Computed density of states near the Fermi level and formation energy for crystals that contain lanthanum

The table below lists the density of states near the Fermi level and formation energy of 13 crystals that contain lanthanum, calculated with r2SCAN+SOC in the unnamed code.

```
crystal   structure  DOS within 0.2 eV of the Fermi level (states/eV per atom)  formation energy (eV/atom)
LaRu2        P6/mmm                                                        1.0                       -0.02
La2CdCu      P4/mmm                                                        0.9                       -0.24
La2CuPd      P4/mmm                                                        0.9                       -0.44
La2CuAu      P4/mmm                                                        0.8                       -0.49
LaMg2Zn2     I4/mmm                                                        0.8                       -0.26
LaCu2        P6/mmm                                                        0.6                       -0.20
LaPd2        P6/mmm                                                        0.6                       -0.78
La2BiTe    I4_1/amd                                                        0.5                       -1.58
LaGa2        P6/mmm                                                        0.5                       -0.82
LaGa3Pt        I4mm                                                        0.4                       -0.91
La3Sb2S       P-3m1                                                        0.4                       -1.81
LaGaGe       I4_1md                                                        0.3                       -0.85
LaAlGe       I4_1md                                                        0.2                       -0.81
```

The highest formation energy belongs to LaRu2 (-0.02 eV/atom), the lowest to La3Sb2S (-1.81 eV/atom). As a rule, though with some exceptions, the formation energy is higher for crystals whose density of states near the Fermi level is higher.

The tendency does not hold for La2BiTe and LaAlGe: La2BiTe has the higher density of states near the Fermi level of the two, 0.5 states/eV per atom against 0.2 states/eV per atom, but its formation energy, -1.58 eV/atom, is lower than that of LaAlGe, -0.81 eV/atom. La2CuPd likewise departs from the trend. Its density of states near the Fermi level (0.9 states/eV per atom) is higher than that of LaCu2 (0.6 states/eV per atom), while its formation energy, at -0.44 eV/atom, is lower than the -0.20 eV/atom of LaCu2. For the 4 crystals that contain copper, the mean formation energy comes to -0.34 eV/atom, whereas the other crystals average -0.87 eV/atom.